**Overview of change in volume per atom and substitution energy for gallium-doped crystals**

The table below lists the change in volume per atom and substitution energy of 14 gallium-doped crystals, all calculated with PET-OMAD-S in UPET.

| crystal | crystal structure | defect | change in volume (%) | substitution energy (eV) |
|---|---|---|---|---|
| TiN | rock salt | Ga-doped, cell of 32 atoms | 0.24 | 4.2 |
| CaBe2Ge2 | P4/nmm | Ga-doped, cell of 30 atoms | 0.02 | 0.6 |
| Ti4Co7Ge6 | Im-3m | Ga-doped, cell of 34 atoms | 0.03 | 0.4 |
| Si7Ge | Pmm2 | Ga-doped, cell of 32 atoms | 0.16 | 0.3 |
| InMo6As | Pm-3 | Ga-doped, cell of 32 atoms | −1.10 | −1.5 |
| La4Pb3 | I-43d | Ga-doped, cell of 28 atoms | −1.22 | 0.1 |
| ScNi2Sb | Heusler | Ga-doped, cell of 32 atoms | −1.21 | −0.2 |
| MoSi2 | I4/mmm | Ga-doped, cell of 27 atoms | 0.64 | 0.5 |
| Ge3Sn3N8 | Pm | Ga-doped, cell of 28 atoms | −1.68 | −0.6 |
| Si5Ge7Sn2 | R3m | Ga-doped, cell of 42 atoms | 0.18 | −0.1 |
| CdZnS2 | P-4m2 | Ga-doped, cell of 32 atoms | −0.84 | 0.4 |
| HgS | P6_3mc | Ga-doped, cell of 36 atoms | −0.97 | −1.1 |
| Ti2NbAl9 | C2/m | Ga-doped, cell of 36 atoms | −0.21 | −0.1 |
| NbAlRu2 | Heusler | Ga-doped, cell of 32 atoms | 0.01 | 0.5 |

Ga-doped TiN comes out with the highest substitution energy, at 4.2 eV, while Ga-doped InMo6As has the lowest substitution energy, at −1.5 eV. There is a rough trend that the change in volume per atom is larger where the substitution energy is higher. The trend breaks for Ga-doped CdZnS2 and Ga-doped Si5Ge7Sn2. Ga-doped CdZnS2 has a substitution energy of 0.4 eV and Ga-doped Si5Ge7Sn2 one of −0.1 eV, yet the change in volume per atom is −0.84 % for Ga-doped CdZnS2 and 0.18 % for Ga-doped Si5Ge7Sn2, so smaller for Ga-doped CdZnS2. Averaged over the 3 crystals that contain titanium, the substitution energy is 1.5 eV. For the rest it is −0.1 eV.